Computed Drude plasma energy, product of resistivity and mean free path and volume per atom across crystals with the fcc structure

The table below lists the Drude plasma energy, product of resistivity and mean free path and volume per atom of 7 crystals with the fcc structure, all calculated with PW91 in VASP.

| crystal | Drude plasma energy (eV) | resistivity × mean free path (×10⁻¹⁶ Ω m²) | volume per atom (Å³) |
|---|---|---|---|
| Ca | 4.19 | 12.016 | 41.77 |
| Li | 6.65 | 9.402 | 20.33 |
| Pd | 7.02 | 4.357 | 15.35 |
| Pt | 8.42 | 3.629 | 15.77 |
| Au | 8.73 | 8.704 | 18.07 |
| Cu | 8.95 | 6.780 | 12.01 |
| Rh | 9.87 | 3.272 | 14.12 |

Among the crystals in the table, Ca has the largest volume per atom at 41.77 Å³, and Cu has the smallest at 12.01 Å³. There is a general trend in the table for the Drude plasma energy to be lower where the volume per atom is larger. An example that goes the other way: the volume per atom of Au (18.07 Å³) is larger than that of Pd (15.35 Å³), and still Au has a higher Drude plasma energy, 8.73 eV compared with 7.02 eV.